Results for films with (111) faces: net spin moment per atom and work function

This memo reports the net spin moment per atom and work function of 11 films with (111) faces. All values were calculated with PBEsol using SIESTA. The calculations were performed on structures that had been relaxed beforehand with PBE.

```
crystal,crystal structure,film,net moment per atom (μB),work function (eV)
Fe(111),bcc,6.6 Å,2.6,3.578
Mn3Fe3Pt2(111),–,"9 Å, Mn at the surface",2.5,4.560
Fe3Pt(111),Cu3Au type,8.6 Å,2.2,4.785
MnNi3(111),Cu3Au type,8.2 Å,1.3,4.625
FeNi3(111),Cu3Au type,6.1 Å,1.3,5.012
MnNi6Pt(111),–,"8 Å, Mn at the surface",1.0,4.704
Fe3Pt2Os3(111),–,"9 Å, Os at the surface",1.0,5.585
FeNi6Pt(111),–,"8 Å, Fe at the surface",0.9,4.801
Ni3Pt(111),–,"8 Å, Pt at the surface",0.7,5.080
Ni6PtGe(111),–,"8 Å, Ge at the surface",0.4,4.789
VPt3(111),Cu3Au type,13.6 Å,0.3,5.358
```

Of the crystals in the table, Fe(111) has the largest net spin moment per atom, at 2.6 μB, and VPt3(111) has the smallest, at 0.3 μB. The data indicate that net spin moment per atom and work function tend to move in opposite directions. A larger net spin moment per atom is mostly accompanied by a smaller work function. This does not hold for Fe3Pt2Os3(111) and Ni6PtGe(111). The net spin moment per atom is 1.0 μB for Fe3Pt2Os3(111) and 0.4 μB for Ni6PtGe(111), whereas the work function is 5.585 eV for Fe3Pt2Os3(111) and 4.789 eV for Ni6PtGe(111), so that the work function of Fe3Pt2Os3(111) is larger. Averaged over the 6 crystals that contain iron, the net spin moment per atom is 1.8 μB. For the others, the average is 0.7 μB.